Each of the 10 crystals of two elements below is given with its c-axis product of resistivity and mean free path, basal-plane Drude plasma energy, mean nearest-neighbour distance and density. These were calculated with PBE in VASP.

| crystal | structure | c-axis product of resistivity and mean free path (×10⁻¹⁶ Ω m²) | basal-plane Drude plasma energy (eV) | mean nearest-neighbour distance (Å) | density (g/cm³) |
|---|---|---|---|---|---|
| CuPd | CsCl type | 9.752 | 5.69 | 2.61 | 10.30 |
| LiBi | P4/mmm | 15.517 | 9.30 | 3.20 | 7.45 |
| AlNi | P3m1 | 15.057 | 4.13 | 2.45 | 5.52 |
| CaAg | CsCl type | 9.416 | 6.33 | 3.22 | 4.76 |
| CoTc | P4/mmm | 5.782 | 7.43 | 2.57 | 10.56 |
| FeCo | CsCl type | 7.597 | 6.36 | 2.46 | 8.30 |
| RhRu | P4/mmm | 3.892 | 9.34 | 2.69 | 12.19 |
| ZrAl2 | P6/mmm | 7.697 | 3.71 | 2.71 | 4.43 |
| IrRu | P-6m2 | 5.314 | 7.83 | 2.67 | 17.20 |
| LuPb2 | I4/mmm | 10.701 | 6.92 | 3.31 | 11.30 |

RhRu has the highest basal-plane Drude plasma energy in the table, 9.34 eV. ZrAl2 has the lowest basal-plane Drude plasma energy, 3.71 eV. Where the density is higher, the basal-plane Drude plasma energy is mostly higher as well. One exception is LuPb2 against LiBi. LuPb2 has the higher density (11.30 g/cm³ against 7.45 g/cm³), but its basal-plane Drude plasma energy is lower: 6.92 eV against 9.30 eV.